The data set covers 9 crystals of space group P4/nmm. For each of them it gives the Poisson's ratio, minimum direct gap and transverse speed of sound, calculated with PBE using VASP.

```
crystal,Poisson's ratio,minimum direct gap (eV),transverse speed of sound (km/s)
BaZnAsF,0.2921,0.3,2.052
BaZnPF,0.2652,0.4,2.436
LaZnPO,0.2694,0.6,2.644
YInN2,0.2362,0.8,3.780
NaMgSb,0.2595,1.1,2.157
BaZnNF,0.3494,1.6,1.988
InAlN2,0.2790,1.6,3.796
NaLiTe,0.2484,2.3,2.039
LaOF,0.3057,4.7,2.820
```

At the top end of the minimum direct gap range stands LaOF with 4.7 eV. The bottom end is BaZnAsF with 0.3 eV. As far as this table goes, Poisson's ratio does not follow minimum direct gap in any clear way. A mean minimum direct gap of 0.7 eV is found for the 4 crystals that contain zinc, and one of 2.1 eV for all others. The minimum direct gap decreases steadily down the group: BaZnNF 1.6 eV, BaZnPF 0.4 eV, BaZnAsF 0.3 eV.